**Band gaps of crystals that contain arsenic**

Calculations with G0W0@PBEsol in VASP were carried out for 14 crystals that contain arsenic. The table lists the resulting band gaps. The structures were not relaxed in these runs. They had been relaxed earlier with PBEsol. No calculation was needed for the mean atomic mass, which followed from the formula.

```
crystal,mean atomic mass (u),band gap (eV)
Al2GaAsP2 (I-4m2),43,2.093
AlGa2As2P (Imm2),58,1.919
Ga4AsP3 (Amm2),56,1.860
Al2InAsP2 (Imm2),51,1.803
GaAl3As4 (P-43m),56,1.793
K3Li3AsP (R3m),31,1.784
AlGa3AsP3 (R3m),50,1.714
Mg2AsI (R3m),63,1.614
AlGa2As3 (P3m1),65,1.405
SrLiAs (P-6m2),56,1.173
AlGa2SbAs2 (I-4m2),73,1.021
GaInAsP (P3m1),73,0.990
Al4Sb3As (P3m1),69,0.941
Tl3AsSe3 (R3m),132,0.700
```

The band gap ranged from 0.700 eV for Tl3AsSe3 to 2.093 eV for Al2GaAsP2. In most cases, the crystals with the higher mean atomic mass showed the smaller band gap. Against the tendency, AlGa2As2P shows a higher mean atomic mass than AlGa3AsP3 (58 u vs. 50 u), while its band gap is larger (1.919 eV vs. 1.714 eV). Of the entries, 7 contain phosphorus. Their mean band gap was 1.738 eV, against 1.235 eV for the others.